## Maximum gap near the Fermi level and maximum atomic spin moment, calculated for point defects in crystals that contain lithium

This brief covers 6 point defects in crystals that contain lithium. Their maximum gap near the Fermi level and maximum atomic spin moment were calculated with RPBE, run in GPAW. The geometries used were relaxed with PBE in advance.

```
crystal     crystal structure                                                               defect  max. gap near the Fermi level (eV)  max. spin moment of an atom (μB)
LiPSe2                     Cc  As-doped, +2.4% biaxial strain in the (100) plane, cell of 32 atoms                                 0.5                               0.2
Li2TaNbO6                  R3                                         Ta vacancy, cell of 39 atoms                                 1.9                               0.6
Li2ICl                   R-3m                                          I vacancy, cell of 27 atoms                                 2.0                               0.0
Li2ZrTeO6                  R3                                         Zr vacancy, cell of 39 atoms                                 2.1                               0.4
Li4TiO4                  Cmcm                                           Sb-doped, cell of 36 atoms                                 2.1                               0.2
Li16Nb2N8O                R-3                                            S-doped, cell of 27 atoms                                 2.5                               0.3
```

No clear link between the maximum atomic spin moment and the maximum gap near the Fermi level appears in these data. The maximum gap near the Fermi level of S-doped Li16Nb2N8O is the largest in the table, at 2.5 eV, and that of As-doped LiPSe2 the smallest, at 0.5 eV.